The following table brings together 9 crystals of space group P2_1/c that contain oxygen, with density, band gap and mean nearest-neighbour distance for each, as calculated with rev-vdW-DF2 in the program VASP 6.6.1.

| crystal | density (g/cm³) | band gap (eV) | mean nearest-neighbour distance (Å) |
|---|---|---|---|
| Sn3O4 | 5.9 | 2.04 | 2.09 |
| MoO3 | 4.6 | 1.57 | 1.77 |
| Si5O6 | 3.5 | 0.00 | 1.76 |
| Sb2O3 | 5.6 | 2.17 | 2.00 |
| Sn5O6 | 5.8 | 1.77 | 2.09 |
| Hg2MoO4 | 7.3 | 1.80 | 1.90 |
| LiH2NO3 | 1.7 | 2.76 | 1.26 |
| Pb3O4 | 8.6 | 1.96 | 2.21 |
| Ge5O6 | 4.9 | 2.15 | 1.91 |

In most cases, the crystals with the larger mean nearest-neighbour distance are also the ones with the higher density. The comparison between Sb2O3 and Hg2MoO4 breaks the pattern. The mean nearest-neighbour distance is 2.00 Å for Sb2O3 and 1.90 Å for Hg2MoO4, but the density of Sb2O3, 5.6 g/cm³, is lower than the 7.3 g/cm³ found for Hg2MoO4. When only one element changes, down a group of the periodic table, the mean nearest-neighbour distance rises each time: Si5O6 1.76 Å, Ge5O6 1.91 Å, Sn5O6 2.09 Å.